## Electron affinity, surface energy, mean nearest-neighbour distance and band gap of films with (11-20) faces

Using the unnamed code at the PBE level, the electron affinity, surface energy, mean nearest-neighbour distance and band gap were computed for 10 films with (11-20) faces, and the table below reports them.

```
crystal	crystal structure	film	electron affinity (eV)	surface energy (J/m²)	mean nearest-neighbour distance (Å)	band gap (eV)
ScAlMgO4(11-20)	R3m	8.2 Å	2.050	1.180	1.91	3.594
LiNbO3(11-20)	R3c	5.2 Å	3.398	0.824	1.88	3.344
AlN(11-20)	wurtzite	9.4 Å	2.866	2.211	1.85	2.956
SrCeO3(11-20)	P3m1	7.7 Å	2.404	0.735	2.21	1.865
CaSb2O6(11-20)	P-31m	8.0 Å	5.415	1.203	2.01	1.700
AlInP2(11-20)	R3m	8.1 Å	4.023	0.670	2.41	1.521
ZnCdTe2(11-20)	P3m1	11.3 Å	3.796	0.147	2.71	1.521
CdHgS2(11-20)	R3m	8.4 Å	4.683	0.247	2.51	1.136
Al2PN(11-20)	P3m1	8.7 Å	3.957	0.283	1.99	1.110
Si3PbC4(11-20)	P3m1	6.5 Å	3.997	0.963	1.81	0.364
```

- Across the table, crystals with a larger electron affinity mostly have a smaller band gap, although the link is not strict.
- Not every pair fits the tendency. The electron affinity of CaSb2O6(11-20) (5.415 eV) is larger than that of Al2PN(11-20) (3.957 eV), but the band gap of CaSb2O6(11-20), 1.700 eV, is larger than the 1.110 eV found for Al2PN(11-20).
- The tendency is broken by LiNbO3(11-20) and SrCeO3(11-20) as well, since LiNbO3(11-20) has the larger electron affinity (3.398 eV against 2.404 eV) while its band gap, 3.344 eV, is larger than the 1.865 eV of SrCeO3(11-20).
- Averaged over the 4 crystals that contain oxygen, the band gap is 2.626 eV. For the rest of the table the mean is 1.435 eV.
- The largest band gap in this set belongs to ScAlMgO4(11-20) (3.594 eV), and the smallest band gap belongs to Si3PbC4(11-20) (0.364 eV).